We calculate the band gap, mean nearest-neighbour distance, work function and surface energy of 11 films that contain magnesium with r2SCAN, using VASP 6.6.1, and collect the results below.

| crystal | crystal structure | film | band gap (eV) | mean nearest-neighbour distance (Å) | work function (eV) | surface energy (J/m²) |
|---|---|---|---|---|---|---|
| Mg2Pb(10-10) | CdI2 type | 11.7 Å | 0.0 | 3.0430 | 3.6 | 0.53 |
| MgSc2Ga2(100) | P4/mbm | 10.8 Å | 0.0 | 2.7328 | 3.6 | 1.56 |
| MgAl2AgAu2(10-10) | P-3m1 | 11.6 Å | 0.0 | 2.6390 | 4.7 | 1.20 |
| Mg2Cu2SnSb(100) | Pmn2_1 | 6.5 Å | 0.0 | 2.6067 | 4.2 | 0.98 |
| MgCuSb(110) | half-Heusler | 4.4 Å | 0.0 | 2.5462 | 3.7 | 0.79 |
| Mg2Cu(010) | Fddd | 4.5 Å | 0.0 | 2.5256 | 3.6 | 1.06 |
| MgTaN2(110) | P4/mmm | 4.4 Å | 0.0 | 2.0977 | 2.3 | 1.29 |
| MgCd3O4(010) | Amm2 | 4.3 Å | 0.0 | 2.0463 | 5.3 | 2.30 |
| MgReN2(11-20) | P6_3/mmc | 7.2 Å | 0.0 | 2.0428 | 4.3 | 1.37 |
| MgZn2CdO4(010) | Amm2 | 3.9 Å | 0.0 | 1.9416 | 5.8 | 2.84 |
| MgZnO2(010) | Cmmm | 3.9 Å | 0.0 | 1.9022 | 4.9 | 3.58 |

In general, where the mean nearest-neighbour distance is larger, the surface energy is lower. One exception is MgSc2Ga2(100) compared with Mg2Cu(010). Its mean nearest-neighbour distance is larger (2.7328 Å against 2.5256 Å), while its surface energy is higher (1.56 J/m² against 1.06 J/m²). At 3.0430 Å, the mean nearest-neighbour distance of Mg2Pb(10-10) is the largest in the set. MgZnO2(010) has the smallest, 1.9022 Å.